Table of surface energy, work function and density of states near the Fermi level for films with (311) faces

This table gives calculated surface energy, work function and density of states near the Fermi level for 7 films with (311) faces. The calculations used PBEsol and were run in the unnamed code.

| crystal | crystal structure | film | surface energy (J/m²) | work function (eV) | DOS within 0.2 eV of the Fermi level (states/eV per atom) |
|---|---|---|---|---|---|
| Rh(311) | fcc | 6.8 Å | 2.883 | 4.9 | 1.678 |
| Co3Rh(311) | Cu3Au type | 4.3 Å | 2.724 | 4.8 | 1.257 |
| VIr3(311) | Cu3Au type | 5.7 Å | 3.630 | 4.8 | 1.191 |
| Ni3Si(311) | Cu3Au type | 6.3 Å | 2.627 | 4.8 | 0.949 |
| GaFe3(311) | Cu3Au type | 6.5 Å | 2.546 | 4.4 | 0.887 |
| Al2Pt(311) | antifluorite | 14.2 Å | 1.869 | 4.4 | 0.434 |
| Cu(311) | fcc | 4.3 Å | 1.937 | 4.5 | 0.350 |

The highest density of states near the Fermi level belongs to Rh(311) (1.678 states/eV per atom), the lowest to Cu(311) (0.350 states/eV per atom). Crystals with a higher surface energy generally have a higher density of states near the Fermi level as well. Compared with Rh(311), VIr3(311) has a higher surface energy (3.630 J/m² versus 2.883 J/m²) but a lower density of states near the Fermi level (1.191 states/eV per atom versus 1.678 states/eV per atom), contrary to the general pattern.